### The Young's modulus and Debye temperature of crystals that contain calcium

For 14 crystals that contain calcium, the following table gives the Young's modulus and Debye temperature. All values were calculated with MACE-MPA-0+D3(BJ), using MACE.

```
crystal     structure  Young's modulus (GPa)  elastic Debye temperature (K)
Ca2PtO4          Pbam                    144                            419
CaMg2As2        P-3m1                     93                            384
SrCaO4           C2/m                     84                            399
BaCaTi2O6        P4mm                    140                            473
SrCa2Se3        P-3m1                     83                            313
Ca3Ag3AsP2        P-6                    109                            345
CaAl2Ga2O7        P-1                    106                            467
SrCaHf2O6      P4/mmm                    232                            498
SrCa2O3          Immm                     98                            417
CaZrO3            R-3                    139                            487
SrCa2S3         P-3m1                     96                            409
SrCaO2          P-3m1                    168                            528
CaO         rock salt                    193                            665
Ca3GeO          Pm-3m                    114                            454
```

On the whole, the Debye temperature is higher where the Young's modulus is higher, though the tendency is not without exceptions. Not every pair fits, however. For Ca3Ag3AsP2 and SrCa2S3 the Young's modulus is 109 GPa and 96 GPa, and the Debye temperature is 345 K and 409 K, so the higher Young's modulus here goes with the lower Debye temperature. Another counter-example is provided by Ca2PtO4 and CaAl2Ga2O7. Of the two, Ca2PtO4 has the higher Young's modulus (144 GPa against 106 GPa), but its Debye temperature (419 K) is lower than that of CaAl2Ga2O7 (467 K). The highest Young's modulus in the table belongs to SrCaHf2O6, at 232 GPa, and the lowest to SrCa2Se3, at 83 GPa.